### Values of volume per atom and lattice parameter c for crystals of space group P-6 that contain antimony

We calculated volume per atom and lattice parameter c for 8 crystals of space group P-6 that contain antimony. The method was PBE and the program was VASP 6.6.1. The results are collected in the table below. Keep in mind that the mean atomic mass is fixed by the formula. It is not an outcome of the calculations.

| crystal | volume per atom (Å³) | mean atomic mass (u) | c (Å) |
|---|---|---|---|
| Ca3Ag3SbP2 | 21.88 | 70 | 4.319 |
| Hf6AlBSb | 19.45 | 137 | 3.566 |
| Lu2Fe9Ni3Sb7 | 16.85 | 90 | 4.321 |
| Ti6AlBSb | 16.24 | 50 | 3.388 |
| Ti6GaBSb | 16.10 | 54 | 3.412 |
| Ho2Mn12Sb3P4 | 14.77 | 70 | 3.606 |
| Zn2Co12Sb3P4 | 12.99 | 63 | 3.420 |
| Mn6AlBSb | 12.61 | 54 | 3.017 |

The lattice parameter c and the mean atomic mass tend to move together. A crystal with a larger lattice parameter c usually has a higher mean atomic mass as well. The tendency does not hold everywhere. Take Ca3Ag3SbP2 and Hf6AlBSb. The lattice parameter c of Ca3Ag3SbP2 is 4.319 Å and that of Hf6AlBSb is 3.566 Å, so Ca3Ag3SbP2 has the larger lattice parameter c. Even so, the mean atomic mass of Ca3Ag3SbP2 is lower than that of Hf6AlBSb, 70 u compared with 137 u.